### Point defects in crystals that contain cobalt: distance to the site's neighbours, density of states near the Fermi level and change in volume per atom

We run WC calculations in SIESTA on 6 point defects in crystals that contain cobalt and collect their distance to the site's neighbours, density of states near the Fermi level and change in volume per atom in the table below.

```
crystal,crystal structure,defect,mean distance to neighbours (Å),DOS within 0.4 eV of the Fermi level (states/eV per atom),change in volume (%)
YCo2,cubic Laves,25% Sr,3.02,1.24,2.7
Co3Ni4Pt,P4/mmm,25% Cu,2.58,1.18,1.0
Co,P6_3/mmc,25% Fe,2.49,1.12,1.8
Co3Ni2Cu,P-3m1,16.7% Fe,2.48,1.03,0.6
LiCo6P4,P-6m2,25% Te,2.47,0.64,9.9
MnAlCo2,Heusler,25% Ni,2.47,0.51,1.6
```

When the density of states near the Fermi level goes up, the distance to the site's neighbours mostly goes up with it. The density of states near the Fermi level runs from 0.51 states/eV per atom for MnAlCo2 with 25% Ni up to 1.24 states/eV per atom for YCo2 with 25% Sr.